We ran PBE calculations in VASP for 16 crystals of space group P-62m that contain palladium. The table shows the resulting lattice parameter a, density of states near the Fermi level and formation energy.

| crystal | a (Å) | DOS within 0.2 eV of the Fermi level (states/eV per atom) | formation energy (eV/atom) |
|---|---|---|---|
| PdReAs | 7.4168 | 0.79 | 0.345 |
| PdMoGe | 6.3892 | 0.87 | -0.103 |
| MnPdAs | 6.6622 | 0.45 | -0.245 |
| CoPdGe | 6.1972 | 1.00 | -0.255 |
| PdRuSi | 6.2927 | 0.88 | -0.397 |
| NiPdGe | 6.3358 | 0.32 | -0.419 |
| VPdSi | 6.2809 | 0.72 | -0.472 |
| PdPtGe | 6.6800 | 0.24 | -0.477 |
| PdIrSi | 6.3219 | 0.65 | -0.535 |
| Pd6Si2Ge | 6.6116 | 0.24 | -0.610 |
| Pd3Pt3Si2Ge | 6.4959 | 0.20 | -0.616 |
| NiPdSi | 6.1561 | 0.25 | -0.626 |
| TiPdGe | 6.6509 | 0.50 | -0.679 |
| PdPtSi | 6.4611 | 0.19 | -0.712 |
| Ti3Pd3Si2Ge | 6.4957 | 0.54 | -0.761 |
| YAlPd | 7.1642 | 0.73 | -0.875 |

The lattice parameter a does not follow the density of states near the Fermi level in any obvious way. The mean lattice parameter a is 6.3895 Å for the 8 crystals that contain silicon. It is 6.6870 Å for all other entries.